I ran PBEsol calculations in Quantum ESPRESSO for 7 films with (10-10) faces that contain chlorine, and the table gives the surface energy and minimum direct gap that came out of them.

```
crystal            crystal structure    film  surface energy (J/m²)  minimum direct gap (eV)
Li2HCl(10-10)                   R-3m   3.8 Å                    0.3                     3.70
BaCl2(10-10)                   P-62m  13.9 Å                    0.3                     4.62
Cs3BrCl2(10-10)                P-3m1   8.6 Å                    0.3                     3.62
CsRbCl2(10-10)                 P-3m1  16.0 Å                    0.2                     4.58
Rb2LiRhCl6(10-10)              P-3m1  11.9 Å                    0.1                     1.69
AgCl(10-10)                 wurtzite   7.3 Å                    0.1                     1.40
CuCl(10-10)                 wurtzite   9.7 Å                   −0.1                     1.25
```

The largest minimum direct gap in the table belongs to BaCl2(10-10), at 4.62 eV, and the smallest to CuCl(10-10), at 1.25 eV. On the whole, the minimum direct gap is larger where the surface energy is higher, though not in every case. Compare Cs3BrCl2(10-10) with CsRbCl2(10-10). Although Cs3BrCl2(10-10) has the higher surface energy, 0.3 J/m² against 0.2 J/m², its minimum direct gap of 3.62 eV is smaller than that of CsRbCl2(10-10), 4.58 eV.